This table holds density, volume per atom and band gap for 7 crystals that contain aluminium. The values come from PBE+D3(BJ) calculations in GPAW 26.7.0. Mean atomic masses are taken from the formula and were not calculated.

<table>
<tr><th>crystal</th><th>density (g/cm³)</th><th>volume per atom (Å³)</th><th>mean atomic mass (u)</th><th>band gap (eV)</th></tr>
<tr><td>AlGa2As3 (I-4m2)</td><td>4.7</td><td>23.1</td><td>65.2</td><td>0.862</td></tr>
<tr><td>AlGaIn2P4 (Pm)</td><td>4.1</td><td>22.8</td><td>56.3</td><td>1.306</td></tr>
<tr><td>Al2Sn (I4/mmm)</td><td>4.8</td><td>19.8</td><td>57.6</td><td>0.000</td></tr>
<tr><td>Al2Cd (I4/mmm)</td><td>5.1</td><td>18.0</td><td>55.5</td><td>0.000</td></tr>
<tr><td>AlB3P4 (Imm2)</td><td>2.2</td><td>17.0</td><td>22.9</td><td>0.561</td></tr>
<tr><td>Al2Cu (antifluorite)</td><td>4.2</td><td>15.6</td><td>39.2</td><td>0.000</td></tr>
<tr><td>AlCu (Pmmn)</td><td>5.7</td><td>13.1</td><td>45.3</td><td>0.000</td></tr>
</table>

AlCu has the highest density in the table (5.7 g/cm³), and AlB3P4 has the lowest (2.2 g/cm³). The band gap tends to be smaller where the density is higher. AlGa2As3 runs against this: its density is higher than that of AlB3P4 (4.7 g/cm³ against 2.2 g/cm³), but its band gap is larger (0.862 eV against 0.561 eV).